Calculated values of the band gap, volume per atom and formation energy for 9 crystals that contain iodine are summarized below. The calculations used rVV10 as implemented in the unnamed plane-wave code.

| crystal | structure | band gap (eV) | volume per atom (Å³) | formation energy (eV/atom) |
|---|---|---|---|---|
| H3CI | P2_1/c | 3.103 | 15.71 | -0.2182 |
| Ga2IN | P-6m2 | 0.000 | 22.65 | -0.0758 |
| Ag2ICl | Amm2 | 0.000 | 25.28 | -0.4605 |
| Al4Ga2As3I3 | Cm | 0.000 | 29.35 | -0.2872 |
| ZnSb2P2I2 | R3m | 0.000 | 30.47 | -0.1012 |
| Ge3I5Br | P3m1 | 1.640 | 35.52 | -0.7444 |
| GePbI2Br2 | P2/m | 1.758 | 36.01 | -0.9241 |
| ScPbPI2 | P-6m2 | 0.589 | 39.03 | -0.6801 |
| SnI2 | R-3m | 1.573 | 41.65 | -0.8846 |

In general, the formation energy is lower where the volume per atom is larger, with some exceptions. Compared with Ag2ICl, ZnSb2P2I2 has a larger volume per atom (30.47 Å³ versus 25.28 Å³) but a formation energy that is higher (-0.1012 eV/atom versus -0.4605 eV/atom), contrary to the general tendency. Of all entries, Ga2IN shows the highest formation energy and GePbI2Br2 the lowest, at -0.0758 eV/atom and -0.9241 eV/atom respectively.